Computed values of the band gap and effective hole mass are given for 10 crystals of four elements. We used rSCAN within VASP. The geometries come from an earlier relaxation with PBE.

```
crystal	structure	band gap (eV)	hole mass (mₑ)
AlGa2Sb2P	Imm2	0.45	0.1
Al3In2Sb4As	Imm2	0.71	0.1
Cs2Pb2Br3Cl3	P-4m2	2.33	0.2
Al3GaB2As6	Cm	0.58	0.2
CdPbSeS	Cm	1.52	0.7
SrTi2PbO6	I4mm	2.37	0.9
BaTi2SnO6	I4mm	1.72	1.2
LaTi2TaO8	I-4m2	2.91	1.3
GaInBi2O6	P-6m2	1.63	1.4
LaLuAl2O6	P4/mmm	3.71	1.4
```

In most cases, the crystals with a larger effective hole mass also have a larger band gap. GaInBi2O6 and SrTi2PbO6 form an exception. GaInBi2O6 leads in effective hole mass, with 1.4 mₑ against 0.9 mₑ. Its band gap is smaller nonetheless, with 1.63 eV against 2.37 eV. The 5 crystals that contain oxygen have a mean effective hole mass of 1.2 mₑ. The remaining crystals average 0.3 mₑ.